Films with (110) faces: calculated mean nearest-neighbour distance and surface energy

This table collects our PBEsol results for the mean nearest-neighbour distance and surface energy of 10 films with (110) faces. We run all calculations in GPAW.

```
crystal        crystal structure    film  mean nearest-neighbour distance (Å)  surface energy (J/m²)
LiPb(110)              CsCl type   9.9 Å                                3.041                   0.55
KCl(110)               rock salt   8.8 Å                                3.027                   0.27
Au(110)                      fcc  13.0 Å                                2.840                   1.22
MgScGa(110)         half-Heusler   9.0 Å                                2.734                   1.14
Cs2SnCl6(110)              Fm-3m  14.6 Å                                2.695                   0.10
LiSc2Pt(110)             Heusler   4.6 Å                                2.681                   1.28
ZnSe2(110)                  Pa-3   4.4 Å                                2.416                   0.35
ZnSiAs2(110)               I-42d   4.0 Å                                2.316                   0.64
YInN2(110)                P4/mmm   9.5 Å                                2.311                   0.93
NaNO2(110)                  Imm2  14.8 Å                                1.554                   0.12
```

LiSc2Pt(110) has the highest surface energy in the table, 1.28 J/m², and Cs2SnCl6(110) has the lowest surface energy, 0.10 J/m². No clear tendency connects mean nearest-neighbour distance and surface energy in the table. A close match in mean nearest-neighbour distance (2.695 Å for Cs2SnCl6(110), 2.681 Å for LiSc2Pt(110)) does not carry over to the surface energy, which is 0.10 J/m² for Cs2SnCl6(110) and 1.28 J/m² for LiSc2Pt(110).